For each of 9 films with (100) faces, the ionisation energy, surface energy, minimum direct gap and electron affinity were calculated using PBEsol as implemented in VASP 6.6.1, and the results are collected in the following table.

```
crystal            crystal structure    film  ionisation energy (eV)  surface energy (J/m²)  minimum direct gap (eV)  electron affinity (eV)
Mg3Br4F2(100)                 I4/mmm   7.7 Å                     7.4                    0.1                     3.91                    3.46
HgTe(100)                zinc blende   4.6 Å                     5.0                    0.1                     1.30                    3.71
Zn3Te2Se(100)                   Imm2   6.3 Å                     5.4                    0.4                     1.86                    3.77
Cd2Hg3Te3Se2(100)               Imm2   4.5 Å                     5.1                    0.2                     1.36                    3.79
TaNbO5(100)                   Pmn2_1   5.8 Å                     6.2                    0.7                     2.52                    3.93
Ga3Sb2P(100)                    Imm2   8.3 Å                     4.8                    0.6                     0.87                    4.05
Ga4InAs5(100)                    I-4  18.2 Å                     4.9                    0.9                     0.86                    4.14
SiO2(100)                   P4_32_12  10.1 Å                     6.9                    2.0                     2.35                    4.55
AlIn2P3(100)                   I-4m2   6.1 Å                     5.3                    0.8                     0.79                    4.87
```

- The ionisation energy ranges from 4.8 eV for Ga3Sb2P(100) to 7.4 eV for Mg3Br4F2(100).
- There is a broad tendency for the ionisation energy to increase with the minimum direct gap: entries with a larger minimum direct gap mostly show a higher ionisation energy.
- A comparison of HgTe(100) and AlIn2P3(100) runs against this tendency. HgTe(100) has the larger minimum direct gap of the two (1.30 eV against 0.79 eV), while its ionisation energy (5.0 eV) is lower than that of AlIn2P3(100) (5.3 eV).